## Computed density of states near the Fermi level, distance to the site's neighbours and change in volume per atom of point defects in crystals that contain nitrogen

We calculated the density of states near the Fermi level, distance to the site's neighbours and change in volume per atom of 10 point defects in crystals that contain nitrogen with r2SCAN, using VASP, and collected the results in the table below.

```json
[
  {"crystal": "ScZr2InN4", "crystal structure": "R3m", "defect": "Al-doped, cell of 32 atoms", "DOS within 0.4 eV of the Fermi level (states/eV per atom)": 0.19, "mean distance to neighbours (Å)": 2.1783, "change in volume (%)": -2.07},
  {"crystal": "ZrHfN2", "crystal structure": "P-3m1", "defect": "Ti-doped, cell of 32 atoms", "DOS within 0.4 eV of the Fermi level (states/eV per atom)": 0.26, "mean distance to neighbours (Å)": 2.2420, "change in volume (%)": -0.90},
  {"crystal": "CrMo3CN3", "crystal structure": "P3m1", "defect": "O-doped, cell of 32 atoms", "DOS within 0.4 eV of the Fermi level (states/eV per atom)": 0.46, "mean distance to neighbours (Å)": 2.2340, "change in volume (%)": 0.14},
  {"crystal": "Ti5C2N3", "crystal structure": "C2/m", "defect": "W-doped, cell of 30 atoms", "DOS within 0.4 eV of the Fermi level (states/eV per atom)": 0.32, "mean distance to neighbours (Å)": 2.1586, "change in volume (%)": 0.15},
  {"crystal": "HfNb5N6", "crystal structure": "P-6m2", "defect": "5.56% O", "DOS within 0.4 eV of the Fermi level (states/eV per atom)": 0.23, "mean distance to neighbours (Å)": 2.2590, "change in volume (%)": 0.17},
  {"crystal": "TiN", "crystal structure": "rock salt", "defect": "Re-doped, cell of 32 atoms", "DOS within 0.4 eV of the Fermi level (states/eV per atom)": 0.44, "mean distance to neighbours (Å)": 2.1640, "change in volume (%)": 0.25},
  {"crystal": "W4Mo3N7", "crystal structure": "P-6m2", "defect": "11.1% Nb", "DOS within 0.4 eV of the Fermi level (states/eV per atom)": 0.52, "mean distance to neighbours (Å)": 2.2165, "change in volume (%)": 0.30},
  {"crystal": "ZrHf4N5", "crystal structure": "I4/mmm", "defect": "12.5% Sn", "DOS within 0.4 eV of the Fermi level (states/eV per atom)": 0.30, "mean distance to neighbours (Å)": 2.3002, "change in volume (%)": 2.24},
  {"crystal": "B4AsN3", "crystal structure": "Pmm2", "defect": "Zn-doped, cell of 32 atoms", "DOS within 0.4 eV of the Fermi level (states/eV per atom)": 0.03, "mean distance to neighbours (Å)": 1.9117, "change in volume (%)": 3.59},
  {"crystal": "Ti2CN", "crystal structure": "R-3m", "defect": "P-doped, cell of 28 atoms", "DOS within 0.4 eV of the Fermi level (states/eV per atom)": 0.32, "mean distance to neighbours (Å)": 2.3170, "change in volume (%)": 4.23}
]
```

In this table there is no clear relation between the distance to the site's neighbours and the change in volume per atom. Of all the crystals listed, P-doped Ti2CN has the largest distance to the site's neighbours at 2.3170 Å, while Zn-doped B4AsN3 has the smallest at 1.9117 Å. The mean distance to the site's neighbours is 2.2671 Å for the group of 3 crystals that contain hafnium, against 2.1686 Å outside that group.